### Values of density and mean nearest-neighbour distance for a set of crystals that contain zirconium

For 17 crystals that contain zirconium, I calculated the density and mean nearest-neighbour distance with PET-MAD-S 1.6 in UPET 0.3.1, and the results are in the table below. As for the mean atomic mass, that is taken from the formula rather than calculated.

| crystal | density (g/cm³) | mean atomic mass (u) | mean nearest-neighbour distance (Å) |
|---|---|---|---|
| ZrHfCu (I4mm) | 9.769 | 111.09 | 2.8122 |
| ZrSe2 (fluorite) | 5.791 | 83.06 | 2.8522 |
| ZrTaWC3 (P3m1) | 11.945 | 82.01 | 2.2287 |
| ScZrNi3Ru3 (P-4m2) | 9.165 | 76.93 | 2.6690 |
| ZrWN2 (P-6) | 10.687 | 75.77 | 2.1053 |
| Zr3O (R32) | 6.676 | 72.42 | 2.2722 |
| ZrHfTi2N2 (Pm) | 7.807 | 65.58 | 2.1481 |
| ZrTiSiGe (Pmm2) | 5.815 | 59.95 | 2.6374 |
| ZrHfTiN3 (Imm2) | 8.899 | 59.93 | 2.2046 |
| Zr8CN7 (C2/m) | 7.100 | 52.49 | 2.2934 |
| Zr4C3N (Pm-3m) | 6.694 | 51.87 | 2.3432 |
| Ba2ZrTiO6 (Pmm2) | 6.061 | 50.97 | 2.1405 |
| ZrHfTi2Si8 (Amm2) | 5.347 | 49.18 | 2.5208 |
| Zr3Ge3N8 (C2) | 5.661 | 43.12 | 1.8889 |
| ZrTi2NbN4 (Cmmm) | 6.583 | 41.99 | 2.1875 |
| ZrTi2N3 (P2/m) | 6.043 | 38.16 | 2.1617 |
| ZrBeB (P-6m2) | 5.204 | 37.02 | 2.1905 |

Broadly speaking, a crystal with a higher density also has a higher mean atomic mass, but the pattern is not strict. ZrHfTiN3 doesn't follow this. Its density is higher than that of ZrSe2 (8.899 g/cm³ against 5.791 g/cm³), yet its mean atomic mass, 59.93 u, is lower than the 83.06 u of ZrSe2. ZrSe2 has the heavier atoms, yet it is less dense than ZrHfTiN3. The reason is that its atoms take up more room, 23.81 Å³ per atom against 11.18 Å³, and density is mean atomic mass divided by volume per atom.